I've put the surface energy and mean nearest-neighbour distance of 19 films with (10-11) faces into the table below. The figures come from SevenNet-0 calculations run in SevenNet.

```
crystal,crystal structure,film,surface energy (J/m²),mean nearest-neighbour distance (Å)
Bi(10-11),R-3m,7.5 Å,0.17,3.0654
CaZn2Sb2(10-11),P-3m1,13.8 Å,0.28,2.7797
IrTe2(10-11),CdI2 type,8.6 Å,0.35,2.6320
BaCd2P2(10-11),P-3m1,3.4 Å,0.38,2.7085
Al4Cd(10-11),R-3m,10.0 Å,0.49,2.7921
LaCu2(10-11),P6/mmm,10.5 Å,0.69,2.6363
CaSi2(10-11),R-3m,19.4 Å,0.71,2.6303
Hf2CN4(10-11),P-3m1,14.2 Å,0.84,1.7158
La2O3(10-11),P-3m1,11.8 Å,0.88,2.3014
Gd2SeO2(10-11),P-3m1,12.0 Å,1.15,2.3759
Ta2VN3(10-11),P-62m,9.6 Å,1.19,1.9551
In2O3(10-11),R-3c,9.2 Å,1.25,2.0821
AlCu4(10-11),R-3m,6.8 Å,1.28,2.4839
TaN(10-11),P-62m,4.9 Å,1.41,1.9996
MgSiO3(10-11),R-3,7.9 Å,1.58,1.7818
Rh(10-11),hcp,6.2 Å,1.79,2.5967
VB2(10-11),P6/mmm,11.7 Å,1.95,1.8912
ZrB2(10-11),P6/mmm,6.5 Å,2.34,2.0073
TiB2(10-11),P6/mmm,6.1 Å,2.62,1.9148
```

Of all the crystals here, Bi(10-11) has the largest mean nearest-neighbour distance (3.0654 Å) and Hf2CN4(10-11) the smallest (1.7158 Å). Broadly, the larger the mean nearest-neighbour distance, the lower the surface energy, though the rule is not strict. There are exceptions, such as Rh(10-11) compared with Hf2CN4(10-11). The mean nearest-neighbour distance is larger for Rh(10-11), at 2.5967 Å rather than 1.7158 Å, and yet the surface energy is higher, at 1.79 J/m² rather than 0.84 J/m². The mean nearest-neighbour distance hardly differs between IrTe2(10-11) (2.6320 Å) and Rh(10-11) (2.5967 Å), whereas the surface energy does: 0.35 J/m² for IrTe2(10-11), 1.79 J/m² for Rh(10-11).